Calculated effective electron mass, volume per atom and minimum direct gap of crystals that contain oxygen

The following table brings together 14 crystals that contain oxygen, with effective electron mass, volume per atom and minimum direct gap for each, as calculated with rev-vdW-DF2 in the program VASP 6.6.1.

```
crystal           electron mass (mₑ)  volume per atom (Å³)  minimum direct gap (eV)
BaP2H4O4 (Ccce)                 0.74                  13.3                     5.16
As2O3 (Fd-3m)                   1.13                  16.3                     4.05
Bi2BrClO2 (P4mm)                0.40                  20.0                     2.60
MgGeO3 (P4mm)                   0.24                  11.4                     2.38
RuO4 (P-43n)                    2.38                  15.3                     2.35
SnPO3 (C2/m)                    0.54                  16.6                     2.05
LaNbPb2O6 (Pmm2)                0.41                  17.4                     2.01
SeO2 (Aea2)                     1.25                  15.8                     1.83
LiAsO2 (P4mm)                   0.49                  12.2                     1.71
MoSiAs2O8 (Pm)                  1.69                  14.6                     1.65
ZnSn3O4 (R3m)                   0.64                  17.0                     1.48
Cr3WO12 (Pm)                    1.75                  12.0                     1.27
CdGe2SnO4 (Cm)                  0.40                  14.7                     1.15
Y2Ge2O5 (P-3m1)                 0.42                  14.7                     0.92
```

Knowing the volume per atom of a crystal here says little about its minimum direct gap, as the two do not follow each other in any clear way.